### Computed volume per atom and density for a set of crystals that contain antimony

In the table, 6 crystals that contain antimony are listed together with their volume per atom and density, obtained from PBE+rVV10L calculations performed in VASP 6.6.1.

```
crystal           volume per atom (Å³)  density (g/cm³)
B2SbN (P-6m2)                     15.6             4.19
In2AuSb3 (Imm2)                   33.6             6.53
CuSbF4 (Cmmm)                     15.2             4.77
SnSb (rock salt)                  29.1             6.85
BiSbTe3 (R3m)                     33.7             7.04
SnBiSbTe4 (R3m)                   33.3             6.83
```

The smallest volume per atom was calculated for CuSbF4, 15.2 Å³, whereas BiSbTe3 reaches the largest volume per atom in the set, 33.7 Å³. When the crystals are compared in pairs, the one with the larger volume per atom usually also has the higher density. Compare In2AuSb3 and SnSb: the volume per atom is larger for In2AuSb3 (33.6 Å³ against 29.1 Å³), whereas the density of In2AuSb3 is lower (6.53 g/cm³ against 6.85 g/cm³). This does not follow the tendency. The density follows from the mean atomic mass and the volume per atom: the former, in u, is divided by the latter, in Å³, and the result is multiplied by 1.6605 to give g/cm³.